UPET 0.3.1 calculations at the PET-OMat-S level supplied the shear modulus, mean nearest-neighbour distance and formation energy of the 10 crystals that contain tantalum collected here.

| crystal | structure | shear modulus (GPa) | mean nearest-neighbour distance (Å) | formation energy (eV/atom) |
|---|---|---|---|---|
| TaCu | R-3m | 28.06 | 2.8016 | 0.261 |
| TaNbRe2 | C2/m | 111.08 | 2.7595 | −0.172 |
| TaAlAs | C2 | 76.13 | 2.6459 | −0.239 |
| Ta3Se4 | C2/m | 52.29 | 2.6129 | −0.647 |
| Ta8Co3Ni | P422 | 68.28 | 2.5636 | −0.243 |
| TiTaV2Si8 | C222 | 121.13 | 2.5076 | −0.487 |
| TiTaNbC3 | P-3m1 | 177.33 | 2.2088 | −0.713 |
| Ta2W4CN5 | P3m1 | 219.05 | 2.1978 | −0.425 |
| Ta3CrMo2N6 | C2/m | 185.83 | 2.1572 | −0.741 |
| Ta4NbC4 | I4/m | 161.48 | 2.1445 | −0.671 |

The highest formation energy in the table belongs to TaCu, at 0.261 eV/atom, and the lowest formation energy to Ta3CrMo2N6, at −0.741 eV/atom. Where the mean nearest-neighbour distance is larger, the formation energy is usually higher too. Ta3Se4 and Ta2W4CN5 do not fit the pattern. The mean nearest-neighbour distance of Ta3Se4, 2.6129 Å, is larger than that of Ta2W4CN5, 2.1978 Å, but its formation energy is lower: −0.647 eV/atom versus −0.425 eV/atom.